# Crystals of space group R3 that contain oxygen: effective electron mass and band gap

The table lists effective electron mass and band gap for 7 crystals of space group R3 that contain oxygen, calculated with PW91 in SIESTA. Structures used here come from an earlier relaxation with PBE. The column for mean atomic mass is computed from the formula alone.

| crystal | electron mass (mₑ) | mean atomic mass (u) | band gap (eV) |
|---|---|---|---|
| Sc3Al2Ga2InO12 | 0.43 | 32 | 3.64 |
| ScAl2Ga2In3O12 | 0.26 | 39 | 2.45 |
| In3BiO6 | 0.93 | 65 | 1.72 |
| Li2NbBiO6 | 0.66 | 41 | 1.44 |
| Li2NbAsO6 | 1.01 | 28 | 2.72 |
| AlGa2InO6 | 0.22 | 38 | 2.29 |
| Fe2SnPbO6 | 0.99 | 53 | 0.56 |

Where the mean atomic mass is higher, the band gap is usually smaller. Compared with Li2NbAsO6, Sc3Al2Ga2InO12 has a higher mean atomic mass (32 u against 28 u) but a larger band gap (3.64 eV against 2.72 eV), contrary to the tendency. Averaged over the 3 entries that contain gallium, the band gap is 2.79 eV, compared with 1.61 eV for the rest.

The band gaps here come from PW91, which usually gives smaller values than measurement.